We calculated band gaps for 9 crystals of space group Cmcm with PBE, using GPAW, and put the results in the table below. The atomic positions and cells were relaxed with r2SCAN first. Just to be clear, the mean atomic mass comes from the formula, not from the calculations.

```
crystal	band gap (eV)	mean atomic mass (u)
HfPt	0.00	187
HfSi2	0.00	78
HfAl	0.00	103
AlSb	0.00	74
CsCu2Br3	1.47	83
CsAuSe	1.72	136
CsCu2Cl3	1.93	61
TlPbI3	2.10	158
CsCu2I3	2.14	107
```

Between mean atomic mass and band gap there's no clear relation in this table. With PBE, calculated band gaps usually come out below the measured ones.